# Static permittivity, electronic permittivity and formation energy across crystals of three elements

I ran 6 crystals of three elements through the unnamed plane-wave code at the PBEsol level. The table gives their static permittivity, electronic permittivity and formation energy.

```
crystal	structure	static relative permittivity	electronic relative permittivity	formation energy (eV/atom)
Ga5AsP4	Imm2	13	11.2	-0.39
Be4CdTe5	I-4m2	10	7.9	-0.32
NbBiO4	P-1	50	6.6	-2.18
LuTa3O9	Pnma	39	5.6	-3.07
AlI3O9	P6_3	10	4.5	-0.96
Sr2CaF6	Immm	8	2.3	-3.95
```

For formation energy, Be4CdTe5 is at the top with -0.32 eV/atom. Sr2CaF6 is at the bottom with -3.95 eV/atom. There is a rough trend. A higher formation energy mostly comes with a higher electronic permittivity. It doesn't hold for every pair. Be4CdTe5 has a formation energy of -0.32 eV/atom and Ga5AsP4 one of -0.39 eV/atom. Still, the electronic permittivity of Be4CdTe5 (7.9) is lower than that of Ga5AsP4 (11.2).